Summary of density of states near the Fermi level and surface energy across films that contain titanium

Entries: 16 films that contain titanium. Columns: density of states near the Fermi level and surface energy, as calculated with r2SCAN in the unnamed plane-wave code.

| crystal | crystal structure | film | DOS within 0.2 eV of the Fermi level (states/eV per atom) | surface energy (J/m²) |
|---|---|---|---|---|
| Ti2TaBi(110) | P4/mmm | 4.9 Å | 1.37 | 1.3 |
| Ti4Al5Ag(110) | P4/mmm | 4.0 Å | 1.31 | 1.7 |
| MgTi(110) | CsCl type | 9.4 Å | 1.31 | 1.2 |
| TiW(001) | P2_1/m | 10.3 Å | 1.30 | 2.5 |
| Ti5Nb(010) | Cm | 7.1 Å | 1.09 | 2.1 |
| TiNb2Mo3(110) | P4/mmm | 9.0 Å | 0.99 | 2.5 |
| TiNb3O8(010) | Cmmm | 3.5 Å | 0.55 | 1.2 |
| TiTaAlC(11-20) | P-3m1 | 7.7 Å | 0.54 | 2.8 |
| Ti2CS(11-20) | P6_3/mmc | 6.3 Å | 0.47 | 2.4 |
| HfTi5N6(100) | C2/m | 12.9 Å | 0.43 | 1.8 |
| TiAl2(010) | Cmmm | 18.2 Å | 0.42 | 1.7 |
| TiTaSi4(010) | Amm2 | 7.1 Å | 0.41 | 1.9 |
| ZrHfTiN3(010) | Imm2 | 6.7 Å | 0.37 | 1.6 |
| Ti3CN2(10-10) | P-3m1 | 10.5 Å | 0.34 | 3.2 |
| Ti3MoSi2C6(100) | C2 | 9.7 Å | 0.23 | 1.6 |
| TiC(001) | rock salt | 10.7 Å | 0.14 | 1.8 |

Across these entries the surface energy and the density of states near the Fermi level vary without a clear pattern between them. Averaged over the 5 crystals that contain carbon, the surface energy is 2.4 J/m², against 1.8 J/m² for the remaining ones.